Table of band gap on the k-point mesh and net spin moment per atom for crystals that contain iron

Below are 10 crystals that contain iron. Their band gap on the k-point mesh and net spin moment per atom come from calculations with r2SCAN in VASP. The crystal structures were relaxed with PBE+U before these calculations. Zero stands for any gap under 0.1 eV. The mean atomic mass is fixed by the formula. The calculations do not change it.

```
crystal	gap on the k-point mesh (eV)	net moment per atom (μB)	mean atomic mass (u)
K2Fe2O3 (I2_13)	1.76	0.000	34
CaFe2F8 (I422)	1.85	0.000	28
InFeO2 (Fddd)	0.00	0.000	51
Ca2FeB2O6 (P2_1/c)	1.37	0.000	23
CsRbFe2F8 (P4/nmm)	2.27	0.000	40
Cd3FeGe2O8 (Pmc2_1)	0.00	0.293	48
BaY2FeO5 (P4/mbm)	1.36	0.444	50
Cd2FeGeO5 (P4/nmm)	0.00	0.462	48
NbFeO3 (Cmcm)	0.00	0.608	39
Zn3CrFe8O16 (C222)	0.00	1.286	34
```

The band gap on the k-point mesh and the net spin moment per atom tend to move in opposite directions. A crystal with a larger band gap on the k-point mesh usually has a smaller net spin moment per atom. Compare BaY2FeO5 with InFeO2. The band gap on the k-point mesh is larger for BaY2FeO5 (1.36 eV) than for InFeO2 (0.00 eV). But the net spin moment per atom of BaY2FeO5 (0.444 μB) is larger than that of InFeO2 (0.000 μB).